This entry lists 10 sheets that contain chlorine together with their net spin moment per atom, density of states near the Fermi level and work function, which I obtained from rev-vdW-DF2 calculations in VASP.

```
crystal          form  net moment per atom (μB)  DOS within 0.2 eV of the Fermi level (states/eV per atom)  work function (eV)
VCl3         2 layers                       0.5                                                       0.97               5.987
TiCl3        2 layers                       0.2                                                       0.69               5.366
CuCl2        5 layers                       0.3                                                       0.42               6.728
CoSnCl6      2 layers                       0.4                                                       0.82               6.527
VClO         2 layers                       0.7                                                       0.78               5.365
CdFeCl4  single layer                       0.7                                                       0.65               5.722
FeCl2        4 layers                       1.3                                                       0.80               5.694
MnFeCl4      2 layers                       1.5                                                       0.66               5.775
FeCuCl4  single layer                       0.8                                                       0.60               6.381
FeClO    single layer                       1.3                                                       1.03               6.581
```

There is no clear tendency linking the net spin moment per atom to the density of states near the Fermi level among these crystals. MnFeCl4 has the largest net spin moment per atom in the table, 1.5 μB, and TiCl3 the smallest, 0.2 μB.